Point defects in crystals that contain antimony: calculated distance to the site's neighbours and change in volume per atom

We calculate the distance to the site's neighbours and change in volume per atom of 19 point defects in crystals that contain antimony with PBEsol, using VASP, and collect the results in the table below.

| crystal | crystal structure | defect | mean distance to neighbours (Å) | change in volume (%) |
|---|---|---|---|---|
| B2SbAs | R3m | Ge-doped, cell of 32 atoms | 2.44 | 3.274 |
| AlGa3Sb4 | R3m | Pb-doped, cell of 32 atoms | 2.89 | 2.542 |
| AlGaSbP | R3m | Se-doped, cell of 28 atoms | 2.63 | 2.012 |
| GaSb | wurtzite | 25% Ge | 2.67 | 1.984 |
| AlGa2InSb4 | Pmm2 | Te-doped, cell of 32 atoms | 2.83 | 1.204 |
| AlInSbP | Pmm2 | Mg-doped, cell of 32 atoms | 2.64 | 0.757 |
| InSb | I-4m2 | 6.25% Sn, −0.8% biaxial strain in the (001) plane | 3.05 | 0.669 |
| Al3Ga2Sb2As3 | R3m | Ge-doped, cell of 30 atoms | 2.55 | 0.633 |
| ScPdSb | Imm2 | Au-doped, +0.75% biaxial strain in the (110) plane, cell of 24 atoms | 2.79 | 0.537 |
| TaNbSb2 | Imm2 | 20% W | 2.75 | -0.775 |
| PdSbSe | P2_13 | S-doped, cell of 24 atoms | 2.55 | -0.797 |
| Na3Sb | P6_3/mmc | Ge-doped, cell of 24 atoms | 3.25 | -0.857 |
| In2SbP | P3m1 | 11.1% S | 2.66 | -1.027 |
| YSb | rock salt | S-doped, cell of 32 atoms | 2.96 | -1.662 |
| La2Sb | I4/mmm | 25% Ge, +1.6% biaxial strain in the (001) plane | 3.27 | -1.775 |
| Ga2In4Sb3P3 | Pmm2 | Ge-doped, cell of 24 atoms | 2.61 | -1.923 |
| DyNiSb | half-Heusler | 25% Hf | 2.56 | -2.647 |
| In2SbAs | P3m1 | 12.5% Zn | 2.54 | -3.747 |
| In3Sb2As | Imm2 | 16.7% Zn | 2.56 | -4.529 |

The distance to the site's neighbours is largest for La2Sb with 25% Ge, at 3.27 Å, and smallest for Ge-doped B2SbAs, at 2.44 Å. The distance to the site's neighbours and the change in volume per atom show no clear relation in this table.